# Crystals of space group Pm that contain nitrogen compared by density, volume per atom and formation energy

For 13 crystals of space group Pm that contain nitrogen, the following table gives the density, volume per atom and formation energy as calculated with r2SCAN in VASP. Keep in mind that the mean atomic mass column is taken from the formula, not from the calculations.

| crystal | density (g/cm³) | volume per atom (Å³) | formation energy (eV/atom) | mean atomic mass (u) |
|---|---|---|---|---|
| ZnAl2SiN4 | 4.07 | 10.39 | -1.2730 | 25.4 |
| Ga3In2B3N8 | 5.96 | 10.15 | -0.3084 | 36.5 |
| Al6As4PN | 3.52 | 19.90 | -0.6611 | 42.2 |
| Sc3In2As3N8 | 4.80 | 15.17 | -0.4729 | 43.8 |
| HfZnAl2N4 | 6.18 | 11.88 | -1.3498 | 44.2 |
| ScGaIn2N4 | 5.83 | 14.26 | -0.6596 | 50.0 |
| Y2GaInN4 | 5.50 | 15.78 | -0.9904 | 52.3 |
| TiTaNbCN2 | 8.82 | 11.35 | -1.0711 | 60.3 |
| Zr5Hf3C2N6 | 9.42 | 12.11 | -1.7967 | 68.7 |
| AlIn5Sb4N2 | 5.86 | 26.36 | -0.0026 | 93.0 |
| Hf2CN | 13.27 | 11.98 | -1.6537 | 95.7 |
| HfMoN | 11.81 | 13.52 | -0.9357 | 96.1 |
| TaW5N6 | 15.84 | 10.35 | -0.3614 | 98.7 |

If you sort the crystals by mean atomic mass, the density generally climbs along with it, if not at every single step. Y2GaInN4 goes against this: its mean atomic mass is higher than that of Ga3In2B3N8 (52.3 u against 36.5 u), yet its density is lower (5.50 g/cm³ against 5.96 g/cm³). Although the atoms of Y2GaInN4 are heavier than those of Ga3In2B3N8, Y2GaInN4 is the less dense of the two. This is because each atom occupies more space, 15.78 Å³ compared with 10.15 Å³. Density is mean atomic mass over volume per atom, so the volume wins out here.